Computed ionisation energy, minimum direct gap and electron affinity of films with (11-20) faces

For 8 films with (11-20) faces, I calculated the ionisation energy, minimum direct gap and electron affinity with HSE06@PBE in GPAW 26.7.0, and the results are in the table below. These calculations start from structures that had already been relaxed with PBE.

```
crystal         crystal structure                    film  ionisation energy (eV)  minimum direct gap (eV)  electron affinity (eV)
Cs2O(11-20)                     –  8 Å, Cs at the surface                     3.1                     1.90                    1.26
K2NaCl3(11-20)              P-3m1                   6.5 Å                     6.8                     5.37                    1.44
AlN(11-20)               wurtzite                   7.8 Å                     6.6                     3.95                    2.62
Mg3ZnO4(11-20)               P3m1                   6.6 Å                     7.0                     4.04                    2.92
MgTe(11-20)              wurtzite                  11.5 Å                     6.3                     3.34                    2.98
ZnBeO2(11-20)                P3m1                   8.9 Å                     7.4                     4.19                    3.24
CdS(11-20)                      –   8 Å, S at the surface                     6.8                     2.69                    4.11
GaInN2(11-20)                 R3m                   8.5 Å                     6.1                     1.45                    4.63
```

On the whole, the ionisation energy rises with the minimum direct gap in this table. Compare K2NaCl3(11-20) with Mg3ZnO4(11-20). The minimum direct gap of K2NaCl3(11-20) is larger (5.37 eV against 4.04 eV), and still its ionisation energy of 6.8 eV is lower than that of Mg3ZnO4(11-20), which is 7.0 eV. K2NaCl3(11-20) has the largest minimum direct gap in the table, at 5.37 eV, and GaInN2(11-20) the smallest, at 1.45 eV.